We calculate the change in volume per atom, density of states near the Fermi level and distance to the site's neighbours of 15 hafnium-doped crystals with PBEsol in VASP and collect the values in the table below.

| crystal | crystal structure | defect | change in volume (%) | DOS within 0.4 eV of the Fermi level (states/eV per atom) | mean distance to neighbours (Å) |
|---|---|---|---|---|---|
| Ti3WO8 | Cmmm | Hf-doped, cell of 24 atoms | 2.207 | 0.440 | 2.06 |
| CrMoC2 | P6_3/mmc | Hf-doped, cell of 32 atoms | 1.499 | 0.400 | 2.26 |
| TiH2 | fluorite | Hf-doped, cell of 48 atoms | 1.465 | 0.453 | 1.98 |
| TiAl3 | C2/m | Hf-doped, cell of 24 atoms | 1.447 | 0.576 | 2.88 |
| TiTaSi2 | Immm | Hf-doped, cell of 32 atoms | 1.165 | 0.495 | 2.84 |
| Zr3Ti2Si3 | P6_3/mcm | Hf-doped, cell of 32 atoms | 1.016 | 0.575 | 2.74 |
| TaNbCo6 | P4/mmm | Hf-doped, cell of 32 atoms | 0.526 | 1.105 | 2.57 |
| Ti | hcp | Hf-doped, +1.6% biaxial strain in the (0001) plane, cell of 36 atoms | 0.502 | 1.213 | 2.93 |
| Zr2Si | I4/mcm | Hf-doped, cell of 24 atoms | −0.242 | 0.564 | 3.18 |
| ScAl | CsCl type | Hf-doped, cell of 32 atoms | −0.257 | 0.513 | 2.89 |
| ZrCu5 | F-43m | Hf-doped, cell of 24 atoms | −0.290 | 0.456 | 2.84 |
| ZrTi3N4 | Pm-3m | Hf-doped, cell of 32 atoms | −0.322 | 0.409 | 2.14 |
| ZrTa2C3 | P-3m1 | Hf-doped, cell of 24 atoms | −0.336 | 0.292 | 2.29 |
| NaMg4Sc | F-43m | Hf-doped, cell of 24 atoms | −1.422 | 0.801 | 3.46 |
| La3Al | Cu3Au type | Hf-doped, cell of 32 atoms | −1.578 | 1.110 | 3.33 |

Hf-doped NaMg4Sc has the largest distance to the site's neighbours in the table, 3.46 Å, and Hf-doped TiH2 the smallest, 1.98 Å. A larger distance to the site's neighbours tends to go with a higher density of states near the Fermi level.

Compare Hf-doped ScAl with Hf-doped TaNbCo6: Hf-doped ScAl has the larger distance to the site's neighbours (2.89 Å versus 2.57 Å) but the lower density of states near the Fermi level (0.513 states/eV per atom versus 1.105 states/eV per atom). Hf-doped Ti and Hf-doped ScAl have nearly the same distance to the site's neighbours (2.93 Å and 2.89 Å) but clearly different densities of states near the Fermi level (1.213 states/eV per atom and 0.513 states/eV per atom).